### Computed effective electron mass and band gap across crystals that contain tellurium

The table below lists the effective electron mass and band gap of 9 crystals that contain tellurium, calculated with PBE+D3(BJ) in Quantum ESPRESSO. No calculation is behind the mean atomic mass. It is fixed by the formula. Measured band gaps are usually larger than those from PBE+D3(BJ).

| crystal | electron mass (mₑ) | band gap (eV) | mean atomic mass (u) |
|---|---|---|---|
| Li2TeO3 (C2/c) | 1.6 | 3.24 | 31.6 |
| Cs2TeCl6 (Fm-3m) | 0.6 | 2.61 | 67.3 |
| Cs2TeBr3Cl3 (Fmm2) | 0.5 | 2.13 | 82.2 |
| Cs2TeBr6 (Fm-3m) | 0.4 | 1.95 | 97.0 |
| NaSbTe2 (P3m1) | 0.2 | 0.50 | 100.0 |
| Bi4Sb4TeSe6S5 (Pm) | 0.3 | 0.35 | 104.2 |
| ZnCd2Te3 (I-4m2) | 0.1 | 0.82 | 112.2 |
| ZnPbTe2 (P6_3mc) | 0.3 | 0.37 | 131.9 |
| Bi2TeSe2 (R-3m) | 0.1 | 0.53 | 140.7 |

Where effective electron mass is larger, mean atomic mass is usually lower. Against the tendency, ZnPbTe2 shows a larger effective electron mass than NaSbTe2 (0.3 mₑ vs. 0.2 mₑ), while its mean atomic mass is higher (131.9 u vs. 100.0 u).